Calculations with HSE06 in the unnamed plane-wave code gave outward shift of the neighbours, maximum shift of a host atom and maximum gap near the Fermi level for 8 point defects in crystals that contain tellurium. The table collects the results.

| crystal | crystal structure | defect | mean outward shift of neighbours (Å) | max. shift of a host atom (Å) | max. gap near the Fermi level (eV) |
|---|---|---|---|---|---|
| ZnCd4Te4Se | I-4m2 | Cd-on-Te antisite (next to 2 Cd and 2 Zn), cell of 30 atoms | -0.002 | 0.91 | 0.69 |
| MgZn6Te2Se5 | R3m | Se vacancy (site 1 of 5), cell of 41 atoms | -0.021 | 0.89 | 1.23 |
| Mg3Cd3Te2S4 | Pm | Te vacancy (site 1 of 2), cell of 47 atoms | -0.230 | 0.75 | 2.01 |
| SiTe2 | – | Te vacancy (site 2 of 2), sheet, cell of 23 atoms | -0.018 | 0.68 | 2.20 |
| Zn7Te4S3 | Imm2 | S vacancy (site 2 of 2), cell of 27 atoms | -0.013 | 0.56 | 1.66 |
| Pb6Te2Se3S | C2/m | Se-on-Pb antisite (site 2 of 2), cell of 36 atoms | 0.047 | 0.43 | 0.99 |
| Zn3CdHg3Te7 | R3m | Hg-on-Zn antisite (site 3 of 3), cell of 42 atoms | 0.133 | 0.14 | 0.69 |
| Pb7TeSeS5 | R3m | Se-on-S antisite (site 3 of 5), cell of 42 atoms | 0.058 | 0.06 | 0.83 |

A larger outward shift of the neighbours mostly goes with a smaller maximum gap near the Fermi level. This is a tendency, not a strict rule. The tendency fails for the Se-on-S antisite in Pb7TeSeS5 and the Cd-on-Te antisite in ZnCd4Te4Se. The outward shift of the neighbours is 0.058 Å for the Se-on-S antisite in Pb7TeSeS5 and -0.002 Å for the Cd-on-Te antisite in ZnCd4Te4Se. The maximum gap near the Fermi level is 0.83 eV for the Se-on-S antisite in Pb7TeSeS5 and 0.69 eV for the Cd-on-Te antisite in ZnCd4Te4Se, so that of the Se-on-S antisite in Pb7TeSeS5 is larger.